## Table of density, volume per atom and band gap for a set of crystals of space group I4_1/amd that contain copper

The following table gives calculated values for 9 crystals of space group I4_1/amd that contain copper. The density, volume per atom and band gap were computed with r2SCAN, and all runs were performed with VASP.

```
crystal  density (g/cm³)  volume per atom (Å³)  band gap (eV)
BaCu2O2              6.0                 16.49            1.7
Al2Cu                4.4                 14.78            0.0
SrCu2O2              5.6                 14.66            2.1
CdCu2                9.2                 14.42            0.0
MgCu2                6.0                 14.04            0.0
CaCu2O2              5.0                 13.11            1.7
ZnCu2O4              5.6                 10.92            0.6
ZnCuO2               7.0                  9.57            0.0
MgCuO2               5.2                  9.50            0.0
```

A comparison of band gap and density across the table reveals no clear trend. The highest density in the table belongs to CdCu2 (9.2 g/cm³), the lowest to Al2Cu (4.4 g/cm³).